Computed values: effective electron mass and mean nearest-neighbour distance of crystals that contain hafnium

Calculations with optB88-vdW in VASP gave the effective electron mass and mean nearest-neighbour distance of 6 crystals that contain hafnium. These values are collected in the table. The mean atomic mass comes from the formula alone. No calculation is needed for it.

```
crystal                    electron mass (mₑ)  mean atomic mass (u)  mean nearest-neighbour distance (Å)
NaLaHf2O6 (P4/mmm)                      1.432                 61.49                                 2.20
HfPbO3 (cubic perovskite)               0.281                 86.74                                 2.24
HfPbSO2 (P4/mmm)                        0.186                 89.95                                 2.33
HfPtSi (half-Heusler)                   1.079                133.89                                 2.64
HfSe2 (CdI2 type)                       0.455                112.14                                 2.69
HfAlAu (half-Heusler)                   0.335                134.15                                 2.71
```

In effective electron mass, NaLaHf2O6 leads the table with 1.432 mₑ. HfPbSO2 comes last with 0.186 mₑ. Sorting by the mean nearest-neighbour distance does not sort the effective electron mass in any clear way.